**Calculated energy above the bulk, band gap and electron affinity of sheets that contain tin**

Calculations with rev-vdW-DF2 in VASP give the energy above the bulk, band gap and electron affinity of the 13 sheets that contain tin listed here.

```
crystal            form  energy above the bulk (J/m²)  band gap (eV)  electron affinity (eV)
ZrSnS4         2 layers                         0.303            0.2                   6.479
MoSnO5         2 layers                         0.397            2.4                   6.110
ZrSn2S6    single layer                         0.286            0.9                   5.875
ZrSn2Se6   single layer                         0.305            0.2                   5.807
ZrHfSn2S8  single layer                         0.294            1.3                   5.497
PtSnS4         3 layers                         0.307            0.9                   5.309
PtSn2S6    single layer                         0.304            1.4                   5.059
Pt2SnS6        2 layers                         0.284            1.2                   5.017
SnAsSe3        2 layers                         0.253            0.4                   4.903
SnSO4          2 layers                         0.783            3.9                   4.454
SnTe           2 layers                         0.304            0.2                   4.258
CdSnP2S6       2 layers                         0.270            1.6                   4.244
SnO            5 layers                         0.423            0.4                   4.007
```

The 3 crystals that contain oxygen have a mean band gap of 2.2 eV, compared with 0.8 eV for the others. The band gap does not follow the energy above the bulk in any clear way for these crystals.